Crystals that contain sulfur, with computed densities of states near the Fermi level

Calculations with RPBE in SIESTA were carried out for 12 crystals that contain sulfur, and the resulting densities of states near the Fermi level are tabulated below. Before the values were computed, the structures were relaxed with PBE. Unlike the other columns, the mean atomic mass is obtained from the formula alone and was not calculated.

```json
[
  {"crystal": "Al2In2S3O3 (R3)", "DOS within 0.2 eV of the Fermi level (states/eV per atom)": 0.15, "mean atomic mass (u)": 43},
  {"crystal": "LaCrSO2 (P4/mmm)", "DOS within 0.2 eV of the Fermi level (states/eV per atom)": 0.34, "mean atomic mass (u)": 51},
  {"crystal": "LaTiSO2 (P4/mmm)", "DOS within 0.2 eV of the Fermi level (states/eV per atom)": 0.39, "mean atomic mass (u)": 50},
  {"crystal": "NiS (R3m)", "DOS within 0.2 eV of the Fermi level (states/eV per atom)": 0.52, "mean atomic mass (u)": 45},
  {"crystal": "CoMo2S4 (C2/m)", "DOS within 0.2 eV of the Fermi level (states/eV per atom)": 0.52, "mean atomic mass (u)": 54},
  {"crystal": "LaFeSO2 (P4/mmm)", "DOS within 0.2 eV of the Fermi level (states/eV per atom)": 0.53, "mean atomic mass (u)": 52},
  {"crystal": "Ti4CS (I-4m2)", "DOS within 0.2 eV of the Fermi level (states/eV per atom)": 0.56, "mean atomic mass (u)": 39},
  {"crystal": "ZrS (P4/nmm)", "DOS within 0.2 eV of the Fermi level (states/eV per atom)": 0.64, "mean atomic mass (u)": 62},
  {"crystal": "BaSrV2S6 (P-6m2)", "DOS within 0.2 eV of the Fermi level (states/eV per atom)": 0.67, "mean atomic mass (u)": 52},
  {"crystal": "Ni2SeS (P-6m2)", "DOS within 0.2 eV of the Fermi level (states/eV per atom)": 0.68, "mean atomic mass (u)": 57},
  {"crystal": "NiS (NiAs type)", "DOS within 0.2 eV of the Fermi level (states/eV per atom)": 0.68, "mean atomic mass (u)": 45},
  {"crystal": "NiS (rock salt)", "DOS within 0.2 eV of the Fermi level (states/eV per atom)": 0.72, "mean atomic mass (u)": 45}
]
```

For the crystals listed here, the mean atomic mass cannot be predicted from the density of states near the Fermi level in any clear way. If the crystals that contain oxygen are taken separately, 4 in number, their mean density of states near the Fermi level is found to be 0.35 states/eV per atom, compared with 0.62 states/eV per atom for the remainder.